### Volume per atom and density calculated for crystals of space group P2_13

The following table summarizes the volume per atom and density of 12 crystals of space group P2_13, as calculated with GPAW 26.7.0 at the PBEsol level. The mean atomic mass is included for reference and is derived from the chemical formula rather than from the calculations.

| crystal | volume per atom (Å³) | density (g/cm³) | mean atomic mass (u) |
|---|---|---|---|
| NiBiSe | 19.353 | 9.91 | 115.55 |
| CrSi | 11.827 | 5.62 | 40.04 |
| RhGe | 14.388 | 10.13 | 87.77 |
| GeO2 | 16.157 | 3.58 | 34.88 |
| PtBiSe | 22.319 | 11.98 | 161.01 |
| RuTeSe | 19.330 | 8.81 | 102.55 |
| OsGe | 14.515 | 15.04 | 131.43 |
| OsSi | 13.334 | 13.59 | 109.16 |
| IrSbS | 18.152 | 10.55 | 115.35 |
| BaPtP | 23.139 | 8.69 | 121.13 |
| OsPb | 18.592 | 17.75 | 198.71 |
| AlCo | 11.816 | 6.04 | 42.96 |

On the whole, crystals with a higher density are found to have a higher mean atomic mass. Contrary to this tendency, RhGe has a higher density than BaPtP (10.13 g/cm³ against 8.69 g/cm³), while its mean atomic mass is lower (87.77 u against 121.13 u).

Despite its heavier atoms, BaPtP is less dense than RhGe because its atoms take up more room, with a volume per atom of 23.139 Å³ against 14.388 Å³. As the density is the mean atomic mass divided by the volume per atom, this fully accounts for the result. The mean density amounts to 15.46 g/cm³ for the 3 crystals that contain osmium and to 8.37 g/cm³ for the others.